**Results for crystals that contain sulfur: volume per atom, Young's modulus and Poisson's ratio**

Values of volume per atom, Young's modulus and Poisson's ratio for 16 crystals that contain sulfur are given below. They were calculated with UPET at the PET-MAD-S 1.6+D3(BJ) level. The atomic mass column is taken from the formula. It was not calculated.

| crystal | structure | mean atomic mass (u) | volume per atom (Å³) | Young's modulus (GPa) | Poisson's ratio |
|---|---|---|---|---|---|
| Sb4Te4SeS | Cm | 110.8 | 30.18 | 47.5 | 0.262 |
| BiSbTeS2 | P2/m | 104.5 | 27.72 | 47.1 | 0.286 |
| Cd3HgSe2S2 | Pmm2 | 95.0 | 26.83 | 37.9 | 0.386 |
| In4Se3S | Pmn2_1 | 91.0 | 28.65 | 39.2 | 0.278 |
| TiPt2Se4S2 | Cm | 90.9 | 20.83 | 56.2 | 0.264 |
| Mo4TeSe2S5 | Pm | 69.1 | 19.47 | 79.4 | 0.214 |
| WMo3Se2S6 | Pmm2 | 68.5 | 18.51 | 97.0 | 0.207 |
| ZrHf3Sn4S16 | P2/m | 67.3 | 23.00 | 70.5 | 0.242 |
| Mg5Te4S | I-4m2 | 66.4 | 30.61 | 37.8 | 0.341 |
| Ge2SnSe3S3 | P31m | 66.3 | 22.32 | 50.5 | 0.299 |
| NbReMoS6 | Cm | 63.0 | 18.10 | 82.5 | 0.234 |
| Mg3HgSe2S2 | Pmm2 | 61.9 | 24.89 | 47.7 | 0.351 |
| NbReMo2S8 | Pm | 60.6 | 18.01 | 89.3 | 0.225 |
| KSbS2 | R-3m | 56.2 | 25.78 | 63.9 | 0.247 |
| Ca4Se3S | Pm-3m | 53.7 | 24.97 | 89.7 | 0.218 |
| AlGaIn2S6 | R3 | 51.9 | 19.66 | 88.4 | 0.341 |

The highest Poisson's ratio is found for Cd3HgSe2S2, with 0.386. The lowest is found for WMo3Se2S6, with 0.207. In most cases, the crystal with the higher Young's modulus has the lower Poisson's ratio. An exception: AlGaIn2S6 has a higher Young's modulus than Sb4Te4SeS (88.4 GPa against 47.5 GPa), yet its Poisson's ratio of 0.341 is higher than the 0.262 of Sb4Te4SeS. Of the crystals listed, 4 contain molybdenum. Their mean Poisson's ratio is 0.220, against 0.293 for the others. NbReMo2S8 and AlGaIn2S6 are close in Young's modulus (89.3 GPa, 88.4 GPa) but not in Poisson's ratio (0.225, 0.341).

These calculations do not tell us whether each crystal can be made. Some of them exist only on paper.